**Table: degree of spin polarisation near the Fermi level, maximum atomic spin moment and volume per atom of crystals of three elements**

For 13 crystals of three elements, the degree of spin polarisation near the Fermi level, maximum atomic spin moment and volume per atom were calculated with PBEsol using the unnamed code. The results are tabulated below.

```
crystal    structure  degree of spin polarisation (%)  max. spin moment of an atom (μB)  volume per atom (Å³)
Nb4VN5        I4/mmm                            16.16                               0.8                 10.17
FeCoNi          Imm2                            66.19                               2.5                 10.67
Co5Si3Ge2     P4/mmm                            25.58                               0.6                 11.05
Co2Ni2Ru        R-3m                            43.11                               1.4                 11.13
Fe4Co3Pt        Cmmm                            57.64                               2.7                 11.66
Co2CuAg           Cm                            62.86                               1.7                 12.33
CoRu6Mo3        P3m1                             0.28                               1.3                 13.71
Cr2NiS4         C2/m                            45.08                               2.2                 14.48
CoSnF6         Fm-3m                           100.00                               2.5                 15.78
CoAg2Sn           Pm                            54.01                               1.4                 16.38
Cr2CoSe4        C2/m                            32.74                               2.8                 17.19
SmGa3Pt        I-4m2                            78.86                               5.6                 18.58
LaTiPt2      Heusler                            38.36                               0.8                 19.63
```

CoSnF6 came out with the highest degree of spin polarisation near the Fermi level (100.00 %), while CoRu6Mo3 had the lowest degree of spin polarisation near the Fermi level (0.28 %). Crystals with a larger maximum atomic spin moment mostly had a higher degree of spin polarisation near the Fermi level as well. Against this tendency, the degree of spin polarisation near the Fermi level of Cr2CoSe4 (32.74 %) was lower than that of Co2CuAg (62.86 %), even though Cr2CoSe4 had the larger maximum atomic spin moment (2.8 μB against 1.7 μB).